# Data for crystals of space group C2 that contain oxygen: volume per atom, transverse speed of sound, longitudinal speed of sound and Poisson's ratio

For 11 crystals of space group C2 that contain oxygen, the volume per atom, transverse speed of sound, longitudinal speed of sound and Poisson's ratio were calculated with PBE, using the unnamed code. The values are given in the table below.

| crystal | volume per atom (Å³) | transverse speed of sound (km/s) | longitudinal speed of sound (km/s) | Poisson's ratio |
|---|---|---|---|---|
| Ge2SnO6 | 15.675 | 1.997 | 3.5 | 0.2590 |
| V2MnCdO7 | 13.623 | 2.183 | 5.1 | 0.3853 |
| Ti2GeO6 | 18.249 | 2.402 | 3.5 | 0.0488 |
| MgZn3Cd2O6 | 13.662 | 2.405 | 5.3 | 0.3708 |
| Mg2Zn3CdO6 | 12.926 | 2.782 | 5.9 | 0.3543 |
| Sc4Se2SO3 | 16.972 | 2.889 | 6.0 | 0.3523 |
| Sc4SeS2O3 | 16.535 | 3.387 | 6.7 | 0.3269 |
| LaScSi2O7 | 13.062 | 3.695 | 7.1 | 0.3156 |
| YScSi2O7 | 12.451 | 4.167 | 7.9 | 0.3070 |
| ScGaSi2O7 | 11.179 | 4.240 | 8.1 | 0.3128 |
| ScAlSi2O7 | 10.732 | 4.719 | 8.9 | 0.3029 |

Of the crystals listed, Ti2GeO6 has the largest volume per atom, at 18.249 Å³, and ScAlSi2O7 the smallest, at 10.732 Å³. Crystals with a higher longitudinal speed of sound mostly have a smaller volume per atom. An exception is found in Sc4Se2SO3 and V2MnCdO7: Sc4Se2SO3 has the higher longitudinal speed of sound of the two (6.0 km/s against 5.1 km/s), yet its volume per atom is larger than that of V2MnCdO7 (16.972 Å³ against 13.623 Å³). For the 4 crystals that contain silicon, the mean volume per atom is 11.856 Å³. For the remaining crystals it is 15.377 Å³.

Calculations of this kind do not show whether all of these crystals can be made, and some of them exist only on paper.